Results for point defects in crystals that contain manganese: maximum atomic spin moment and change in volume per atom

Below are the maximum atomic spin moment and change in volume per atom of 12 point defects in crystals that contain manganese, all calculated with PBEsol using VASP.

```
crystal   crystal structure                      defect  max. spin moment of an atom (μB)  change in volume (%)
MnCO3                  R-3c  Cu-doped, cell of 40 atoms                              4.44                −1.445
BaMn2Sb2             I4/mmm  Sr-doped, cell of 25 atoms                              3.52                −0.923
TiMnO3                  R3c   V-doped, cell of 40 atoms                              4.14                −0.716
MnNi              CsCl type  Cu-doped, cell of 32 atoms                              3.42                −0.667
Mg3MnO4               Pm-3m  Cr-doped, cell of 32 atoms                              4.25                −0.349
NdMn2Si2             I4/mmm  Ca-doped, cell of 25 atoms                              2.87                −0.106
MgMnO3                  R-3  Ga-doped, cell of 40 atoms                              2.78                −0.098
Mn2AlB2                Cmmm                       25% C                              0.86                −0.056
MnB2                 P6/mmm  Cu-doped, cell of 24 atoms                              2.33                 1.245
MnAl              CsCl type  Cd-doped, cell of 32 atoms                              1.99                 1.859
MnNi3            Cu3Au type                    8.33% Al                              3.13                 1.896
LiMnAs               P4/nmm                    12.5% Sn                              2.12                 4.766
```

At the top of the change in volume per atom range is LiMnAs with 12.5% Sn with 4.766 %, and at the bottom is Cu-doped MnCO3 with −1.445 %. The change in volume per atom and the maximum atomic spin moment tend to move in opposite directions in this set.

The tendency does not hold for MnNi3 with 8.33% Al and Mn2AlB2 with 25% C. With 1.896 % against −0.056 %, MnNi3 with 8.33% Al has the larger change in volume per atom, but its maximum atomic spin moment, 3.13 μB, is larger than that of Mn2AlB2 with 25% C, 0.86 μB. Crystals that contain oxygen (4 of them) average −0.652 % in change in volume per atom, while the others average 1.002 %.